For each of 10 crystals of space group Pm, the table gives the formation energy, lattice parameter a and density as calculated with r2SCAN+D4 in the unnamed plane-wave code.

| crystal | formation energy (eV/atom) | a (Å) | density (g/cm³) |
|---|---|---|---|
| Cd8TeSe3S4 | -0.7572 | 7.38 | 5.26 |
| Bi4Se5S | -0.4400 | 7.15 | 7.27 |
| Zn4Cd4TeSe3S4 | -0.7972 | 7.14 | 5.13 |
| In4TeSe2S | -0.6214 | 7.03 | 5.24 |
| Bi4SeS5 | -0.4788 | 7.00 | 6.64 |
| In4Se3S | -0.6907 | 6.91 | 5.20 |
| Zn8TeSe3S4 | -0.8727 | 6.81 | 4.90 |
| BiSbAs2O8 | -1.4289 | 4.78 | 5.78 |
| BiSbAsPO8 | -1.7505 | 4.74 | 5.60 |
| BiSbP2O8 | -2.0919 | 4.71 | 5.39 |

Where the lattice parameter a is larger, the formation energy is mostly higher too. An exception to this is Cd8TeSe3S4. Its lattice parameter a (7.38 Å) is larger than that of Bi4SeS5 (7.00 Å), yet its formation energy (-0.7572 eV/atom) is lower than the -0.4788 eV/atom of Bi4SeS5. For BiSbAs2O8 the formation energy is -1.4289 eV/atom and for BiSbP2O8 it is -2.0919 eV/atom, a clear difference, even though their lattice parameter a values, 4.78 Å and 4.71 Å, are nearly the same.

These results say nothing about whether every crystal here can be made. Some are known only from calculations.